### Results for sheets that contain selenium: band gap and electron affinity

For 12 sheets that contain selenium, I calculated the band gap and electron affinity with HSE06@PBE in GPAW, and the results are in the table below. These calculations start from structures that had already been relaxed with PBE+D3(BJ).

| crystal | form | band gap (eV) | electron affinity (eV) |
|---|---|---|---|
| PtSe2 | parallel, Se over a deeper Se | 0.50 | 4.539 |
| Bi2Se3 | 2 layers | 0.85 | 4.921 |
| HfPtSe4 | 2 layers | 0.98 | 4.575 |
| HfSe2 | 3 layers | 1.16 | 4.712 |
| HfPt2Se6 | single layer | 1.23 | 4.304 |
| Bi2TeSe2 | parallel, Se over Se | 1.44 | 4.507 |
| As4Se3S3 | single layer | 1.45 | 4.176 |
| WSe2 | 3 layers | 1.54 | 3.480 |
| MoSe2 | turned 180°, Se over Mo | 1.59 | 3.629 |
| InSe | turned 180°, Se over In | 1.65 | 4.374 |
| ZnCd3Se4 | 3 layers | 1.91 | 4.415 |
| W2MoSe2S4 | single layer | 2.33 | 3.371 |

Broadly speaking, a crystal with a larger electron affinity has a smaller band gap, but the pattern is not strict. ZnCd3Se4 doesn't follow this. Its electron affinity is larger than that of As4Se3S3 (4.415 eV against 4.176 eV), yet its band gap, 1.91 eV, is larger than the 1.45 eV of As4Se3S3.

For PtSe2 and Bi2TeSe2, a similar electron affinity (4.539 eV, 4.507 eV) goes with a clearly different band gap (0.50 eV, 1.44 eV). The largest electron affinity belongs to Bi2Se3 (4.921 eV), while W2MoSe2S4 has the smallest (3.371 eV).